We calculated surface energy and mean nearest-neighbour distance for 12 films with (110) faces with PET-OMat-S in UPET 0.3.1, and the results are collected in the table below.

\begin{tabular}{lrrrr}
\hline
crystal & crystal structure & film & surface energy (J/m²) & mean nearest-neighbour distance (Å) \\
\hline
GaP(110) & zinc blende & 15.4 Å & 0.7 & 2.368 \\
FeCoNi2(110) & Pmm2 & 6.1 Å & 2.1 & 2.452 \\
CoPt(110) & P4/mmm & 7.5 Å & 2.2 & 2.575 \\
V2FePd(110) & P4/mmm & 3.8 Å & 2.3 & 2.375 \\
Al5Co2NiIr2(110) & P2/m & 5.3 Å & 2.4 & 2.445 \\
Ba2CaOsO6(110) & Fm-3m & 6.0 Å & 0.9 & 2.123 \\
Pb3SeS2(110) & I4/mmm & 11.9 Å & 0.1 & 2.790 \\
FeCo(110) & CsCl type & 9.9 Å & 2.3 & 2.423 \\
Ta2VC3(110) & I4/mmm & 6.5 Å & 1.2 & 2.117 \\
AlCoNiRu(110) & F-43m & 8.1 Å & 2.0 & 2.478 \\
AlAs(110) & zinc blende & 22.3 Å & 0.7 & 2.471 \\
ScNbSi4(110) & F222 & 4.2 Å & 1.3 & 2.513 \\
\hline
\end{tabular}

The highest surface energy in the table belongs to Al5Co2NiIr2(110), at 2.4 J/m², and the lowest to Pb3SeS2(110), at 0.1 J/m². Knowing the mean nearest-neighbour distance of a crystal here tells you little about its surface energy. If we split the table, the 5 crystals that contain cobalt come to 2.2 J/m² on average for surface energy, and the remaining ones to 1.0 J/m².